## Values of maximum atomic spin moment, density of states near the Fermi level and surface energy in films with (001) faces

The table below lists the maximum atomic spin moment, density of states near the Fermi level and surface energy of 14 films with (001) faces, all calculated with PBE in VASP.

```
crystal       crystal structure    film  max. spin moment of an atom (μB)  DOS within 0.2 eV of the Fermi level (states/eV per atom)  surface energy (J/m²)
TbN(001)              rock salt   4.9 Å                             5.816                                                      2.722                    1.0
MnO(001)              rock salt  11.1 Å                             4.402                                                      0.337                    0.5
CrGeTe2(001)               Pnnm   8.2 Å                             3.697                                                      0.249                    0.3
MnCu5(001)                 P2/m  12.7 Å                             3.421                                                      0.449                    1.3
FeNi(001)                  P2/m  22.6 Å                             2.810                                                      0.870                    2.0
Fe2Co3(001)              I4/mmm  21.3 Å                             2.709                                                      0.676                    2.3
Fe2Co(001)                 Fmmm  18.1 Å                             2.702                                                      0.749                    2.5
Ti2FeS4(001)               C2/m  10.5 Å                             2.651                                                      0.766                    0.4
FeMo2(001)                 Fmmm  19.3 Å                             2.272                                                      0.854                    2.9
FeSb2(001)                 Pnnm   6.6 Å                             2.224                                                      0.815                    1.0
V4GaS8(001)               F-43m  14.6 Å                             1.407                                                      0.321                    0.3
NiPd(001)                  Pmmn  16.2 Å                             0.876                                                      1.690                    1.6
Ni(001)                     fcc  10.5 Å                             0.743                                                      1.692                    2.2
TiNbO4(001)              P2_1/c  10.2 Å                             0.620                                                      0.407                    1.0
```

Looking at the maximum atomic spin moment, the largest value belongs to TbN(001) (5.816 μB) and the smallest to TiNbO4(001) (0.620 μB). The surface energy and the maximum atomic spin moment vary largely independently of each other across the table. Splitting the table, we find a mean maximum atomic spin moment of 1.476 μB for the 3 crystals that contain nickel and of 2.902 μB for all others.